The table below gives maximum atomic spin moments for 8 crystals that contain oxygen, calculated with PBE using ABINIT. The crystal structures were relaxed beforehand with a different method, PBEsol. Keep in mind that the mean atomic mass is fixed by the formula alone and is not a calculated result.

```
crystal,structure,max. spin moment of an atom (μB),mean atomic mass (u)
CaRuPbBiO6,F-43m,1.9,65
TaRuSn2O6,Fm-3m,0.7,62
CsVO2,P4/mmm,2.3,54
HfTi2TaO8,Cmmm,0.4,49
Zr2TiTaO8,C2/m,0.6,45
HfTi2NbO8,Cmmm,0.3,41
Ti3VO6,Pm,0.3,29
CuH2SO5,P-1,0.0,20
```

Of the crystals listed, CsVO2 has the largest maximum atomic spin moment (2.3 μB) and CuH2SO5 the smallest (0.0 μB). Across the table, a larger maximum atomic spin moment tends to go with a higher mean atomic mass. CsVO2 and CaRuPbBiO6 are an example where the tendency fails: the maximum atomic spin moment of CsVO2 is larger (2.3 μB against 1.9 μB), and still its mean atomic mass, 54 u, is lower than the 65 u found for CaRuPbBiO6. The mean maximum atomic spin moment is 0.4 μB among the 4 crystals that contain titanium and 1.2 μB among the others.